The following table contains calculated values of the distance to the site's neighbours, substitution energy and density of states near the Fermi level for 15 point defects in crystals that contain tellurium. The calculations were performed in VASP with rev-vdW-DF2.

```
crystal,crystal structure,defect,mean distance to neighbours (Å),substitution energy (eV),DOS within 0.4 eV of the Fermi level (states/eV per atom)
TaWTeS3,P3m1,"V-doped, cell of 24 atoms",2.4035,0.587,0.47
NbMoTe2Se2,P-6m2,"Fe-doped, cell of 24 atoms",2.4906,1.786,0.44
NbRhTe2Se2,Pm,"Cl-doped, cell of 24 atoms",2.5700,-0.069,0.34
HfTeSe,P-6m2,"W-doped, cell of 24 atoms",2.5977,3.260,0.59
Pt3TeSe5,P31m,"Ga-doped, cell of 27 atoms",2.6174,0.057,0.32
NiTe2,C2/m,"Cr-doped, −0.75% biaxial strain in the (10-10) plane, cell of 24 atoms",2.6521,0.710,0.52
PdPtTe2S2,Pm,"Cl-doped, cell of 24 atoms",2.6564,-0.076,0.40
ZrTiTeSe3,Pm,"Hf-doped, cell of 24 atoms",2.7010,-0.570,0.35
TaMoTe2Se2,P3m1,"Br-doped, cell of 24 atoms",2.7044,-1.345,0.29
TiTe2,CdI2 type,"V-doped, cell of 27 atoms",2.7374,1.312,0.57
TaWTe2Se2,P-6m2,"Al-doped, cell of 24 atoms",2.7412,1.454,0.59
TiWTe4,P-6m2,"Sb-doped, cell of 24 atoms",2.7700,1.104,0.58
HfPtTe2S2,Pm,"Cl-doped, cell of 24 atoms",2.8183,-0.450,0.28
NbWTe4,P-6m2,"Al-doped, cell of 24 atoms",2.8509,1.992,0.46
AlAgSb2Te5,P3m1,"Sn-doped, cell of 36 atoms",3.0634,0.295,0.28
```

As a rule, though not without exceptions, the crystals with the higher substitution energy are also those with the higher density of states near the Fermi level. This does not hold for Sn-doped AlAgSb2Te5 and Hf-doped ZrTiTeSe3. The substitution energy is 0.295 eV for Sn-doped AlAgSb2Te5 and -0.570 eV for Hf-doped ZrTiTeSe3, whereas the density of states near the Fermi level is 0.28 states/eV per atom for Sn-doped AlAgSb2Te5 and 0.35 states/eV per atom for Hf-doped ZrTiTeSe3, so that the density of states near the Fermi level of Sn-doped AlAgSb2Te5 is lower.

Averaged over the 3 crystals that contain platinum, the substitution energy is -0.156 eV. For the others, the average is 0.876 eV. At 3.260 eV, the substitution energy of W-doped HfTeSe is the highest in this set. That of Br-doped TaMoTe2Se2, at -1.345 eV, is the lowest.

The defects are neutral, and their energies refer to atoms exchanged with the pure elements.